### Poisson's ratio, minimum optical phonon frequency and maximum zone-centre phonon frequency without LO shift of crystals of space group P4/mmm

Calculations with SevenNet-0 in SevenNet 0.13.0 provide the Poisson's ratio, minimum optical phonon frequency and maximum zone-centre phonon frequency without LO shift of the 14 crystals of space group P4/mmm shown in the table below.

```json
[
  {"crystal": "TaCrN2", "Poisson's ratio": 0.4309, "min. optical phonon at Γ (cm⁻¹)": 46.6, "max. phonon at Γ, no LO shift (cm⁻¹)": 450.5},
  {"crystal": "Hf2CoCu", "Poisson's ratio": 0.4271, "min. optical phonon at Γ (cm⁻¹)": -34.6, "max. phonon at Γ, no LO shift (cm⁻¹)": 146.5},
  {"crystal": "Mg6InSn", "Poisson's ratio": 0.4139, "min. optical phonon at Γ (cm⁻¹)": 53.2, "max. phonon at Γ, no LO shift (cm⁻¹)": 205.2},
  {"crystal": "Al2RhIr", "Poisson's ratio": 0.4122, "min. optical phonon at Γ (cm⁻¹)": 85.5, "max. phonon at Γ, no LO shift (cm⁻¹)": 390.2},
  {"crystal": "TiCrN2", "Poisson's ratio": 0.3733, "min. optical phonon at Γ (cm⁻¹)": 91.6, "max. phonon at Γ, no LO shift (cm⁻¹)": 348.6},
  {"crystal": "HfGeN2", "Poisson's ratio": 0.3650, "min. optical phonon at Γ (cm⁻¹)": -379.8, "max. phonon at Γ, no LO shift (cm⁻¹)": 315.6},
  {"crystal": "TiTaCo6", "Poisson's ratio": 0.3629, "min. optical phonon at Γ (cm⁻¹)": 107.3, "max. phonon at Γ, no LO shift (cm⁻¹)": 230.6},
  {"crystal": "LaTiSeO2", "Poisson's ratio": 0.3570, "min. optical phonon at Γ (cm⁻¹)": -253.9, "max. phonon at Γ, no LO shift (cm⁻¹)": 334.1},
  {"crystal": "HfTiCO", "Poisson's ratio": 0.3238, "min. optical phonon at Γ (cm⁻¹)": 106.6, "max. phonon at Γ, no LO shift (cm⁻¹)": 490.2},
  {"crystal": "TiPbSeO2", "Poisson's ratio": 0.3086, "min. optical phonon at Γ (cm⁻¹)": -423.1, "max. phonon at Γ, no LO shift (cm⁻¹)": 333.6},
  {"crystal": "KHf2BiO6", "Poisson's ratio": 0.2959, "min. optical phonon at Γ (cm⁻¹)": -153.5, "max. phonon at Γ, no LO shift (cm⁻¹)": 742.5},
  {"crystal": "BaZrAl2O6", "Poisson's ratio": 0.2948, "min. optical phonon at Γ (cm⁻¹)": -244.2, "max. phonon at Γ, no LO shift (cm⁻¹)": 882.6},
  {"crystal": "Sr2ScTaO6", "Poisson's ratio": 0.2672, "min. optical phonon at Γ (cm⁻¹)": -69.4, "max. phonon at Γ, no LO shift (cm⁻¹)": 771.5},
  {"crystal": "Ba2NbInO6", "Poisson's ratio": 0.2664, "min. optical phonon at Γ (cm⁻¹)": -201.9, "max. phonon at Γ, no LO shift (cm⁻¹)": 695.7}
]
```

As a rule, though with some exceptions, the crystals with a higher Poisson's ratio are those with a lower maximum zone-centre phonon frequency without LO shift. TaCrN2 departs from this trend. Its Poisson's ratio is higher than that of TiTaCo6 (0.4309 against 0.3629), yet its maximum zone-centre phonon frequency without LO shift is higher (450.5 cm⁻¹ against 230.6 cm⁻¹).

A similar Poisson's ratio does not guarantee a similar maximum zone-centre phonon frequency without LO shift: TaCrN2 and Hf2CoCu, at 0.4309 and 0.4271, have a maximum zone-centre phonon frequency without LO shift of 450.5 cm⁻¹ and 146.5 cm⁻¹ respectively. A mean Poisson's ratio of 0.3020 is found for the 7 crystals that contain oxygen, as against 0.3979 for the rest of the table. The Poisson's ratio ranges from 0.2664 for Ba2NbInO6 to 0.4309 for TaCrN2. Where the table lists a negative phonon frequency, the frequency is in fact imaginary, and the structure cannot be regarded as stable in this form. Whether all of these crystals can actually be made is not something calculations of this kind reveal, and several exist only on paper.